Mean nearest-neighbour distance and minimum direct gap of crystals that contain aluminium

I ran vdW-DF3-opt1 calculations in Quantum ESPRESSO for 14 crystals that contain aluminium, and the table collects their mean nearest-neighbour distance and minimum direct gap.

```
crystal      structure  mean nearest-neighbour distance (Å)  minimum direct gap (eV)
ZrAl2Ru          F-43m                                 2.74                      0.3
TiAl2Ru          F-43m                                 2.64                      0.4
Al3GaOs2            C2                                 2.58                      0.9
AlAs       zinc blende                                 2.46                      1.8
GaAlAs2          I-42d                                 2.46                      1.0
AlAs          wurtzite                                 2.46                      1.7
Al2TeSeS            Cc                                 2.38                      2.5
GaAlP2           I-42d                                 2.37                      1.6
AlB2SbP2          P3m1                                 2.13                      0.6
AlN          rock salt                                 2.03                      5.6
AlGaIn2O6        P-6m2                                 1.97                      2.1
InAlN2          Pmc2_1                                 1.96                      1.3
ZnAlNO          Pmc2_1                                 1.87                      2.3
AlBN2           Pmc2_1                                 1.66                      4.6
```

As a rule, the larger the minimum direct gap, the smaller the mean nearest-neighbour distance, although the trend is not strict. Al2TeSeS does not fit the trend. Compared with InAlN2, its minimum direct gap is larger (2.5 eV against 1.3 eV), while its mean nearest-neighbour distance is larger (2.38 Å against 1.96 Å). I also found AlAs (zinc blende) and AlB2SbP2 going against it. With 1.8 eV against 0.6 eV, AlAs (zinc blende) has a larger minimum direct gap than AlB2SbP2, while its mean nearest-neighbour distance of 2.46 Å is larger than that of AlB2SbP2, which is 2.13 Å.